For 10 films that contain ruthenium, the surface energy and mean nearest-neighbour distance were calculated with PET-MAD-S 1.6, using UPET 0.3.1, and are collected in the table below.

```
crystal,crystal structure,film,surface energy (J/m²),mean nearest-neighbour distance (Å)
RuB2(100),Pmmn,7.1 Å,2.90,1.87
Mg3Ru2(001),P4_132,6.9 Å,1.56,2.61
RuP4(001),P-1,18.8 Å,1.48,2.22
TiAl5Ru6(010),Cmmm,6.3 Å,2.38,2.57
HfRu(110),CsCl type,11.3 Å,2.59,2.74
RuSn2(100),I4/mcm,15.9 Å,1.11,2.71
IrRu(100),C2/m,4.4 Å,2.44,2.54
RuP(100),Pnma,5.5 Å,2.25,2.28
NbAlRu2(110),P4/mmm,8.8 Å,2.55,2.60
TiTaRu2(110),P4/mmm,4.4 Å,2.40,2.54
```

Comparing the mean nearest-neighbour distance with the surface energy, no clear pattern appears in these data. The surface energy ranges from 1.11 J/m² for RuSn2(100) to 2.90 J/m² for RuB2(100).